**Crystals that contain bismuth and their formation energy, elastic constant C44, transverse speed of sound and volume per atom**

The table that follows gathers 9 crystals that contain bismuth together with their formation energy, elastic constant C44, transverse speed of sound and volume per atom. The values are not measured but calculated, with PET-OMat-S as implemented in UPET 0.3.1.

```
crystal      structure  formation energy (eV/atom)  C44 (GPa)  transverse speed of sound (km/s)  volume per atom (Å³)
Mg3Cu3Bi4        P-43m                        0.17          2                             0.522                27.553
In5Ni2Ag2Bi       P3m1                        0.00         14                             1.309                21.785
Mg3Bi2           P-3m1                       −0.18         14                             1.475                28.659
SrMnBiAs        I4/mmm                       −0.48         16                             1.790                27.085
NaBiSeS            R3m                       −0.74         20                             2.016                25.995
SrTiNi2Bi2         R3m                       −0.34         33                             2.030                23.067
Y2Pt2BiSb          R3m                       −1.11         45                             2.157                24.825
Ca3Ag3BiP2         P-6                       −0.65         32                             2.270                22.514
Al3BiSbP          P3m1                       −0.13         25                             2.530                27.843
```

By and large, transverse speed of sound and elastic constant C44 move in the same direction in this table. A counterexample: Al3BiSbP (transverse speed of sound 2.530 km/s, elastic constant C44 25 GPa) and SrTiNi2Bi2 (transverse speed of sound 2.030 km/s, elastic constant C44 33 GPa). The transverse speed of sound of Al3BiSbP is higher, yet its elastic constant C44 is lower.

Calculations of this kind do not show whether all of these crystals can be made, and some of them exist only on paper.